### Films that contain iodine compared by band gap, surface energy and mean nearest-neighbour distance

Listed here are 6 films that contain iodine with their band gap, surface energy and mean nearest-neighbour distance, all calculated at the r2SCAN level using VASP.

```json
[
  {"crystal": "La3SiI5(100)", "crystal structure": "P-1", "film": "7.8 Å", "band gap (eV)": 0.000, "surface energy (J/m²)": 0.3, "mean nearest-neighbour distance (Å)": 2.9743},
  {"crystal": "ScCu2IN2(11-20)", "crystal structure": "P-6m2", "film": "8.1 Å", "band gap (eV)": 0.000, "surface energy (J/m²)": 0.5, "mean nearest-neighbour distance (Å)": 2.1003},
  {"crystal": "KMgNiIO6(11-20)", "crystal structure": "P312", "film": "10.4 Å", "band gap (eV)": 0.521, "surface energy (J/m²)": 1.0, "mean nearest-neighbour distance (Å)": 1.9525},
  {"crystal": "TlI(110)", "crystal structure": "CsCl type", "film": "8.9 Å", "band gap (eV)": 2.087, "surface energy (J/m²)": 0.1, "mean nearest-neighbour distance (Å)": 3.5996},
  {"crystal": "Cs2ZrI6(111)", "crystal structure": "Fm-3m", "film": "13.3 Å", "band gap (eV)": 2.217, "surface energy (J/m²)": 0.1, "mean nearest-neighbour distance (Å)": 3.1394},
  {"crystal": "CsI(001)", "crystal structure": "rock salt", "film": "15.6 Å", "band gap (eV)": 4.498, "surface energy (J/m²)": 0.1, "mean nearest-neighbour distance (Å)": 3.8671}
]
```

Crystals with a larger mean nearest-neighbour distance tend to have a larger band gap as well. Compare La3SiI5(100) and KMgNiIO6(11-20): 2.9743 Å against 1.9525 Å for the mean nearest-neighbour distance, but 0.000 eV against 0.521 eV for the band gap, so the band gap of La3SiI5(100) is smaller despite its larger mean nearest-neighbour distance.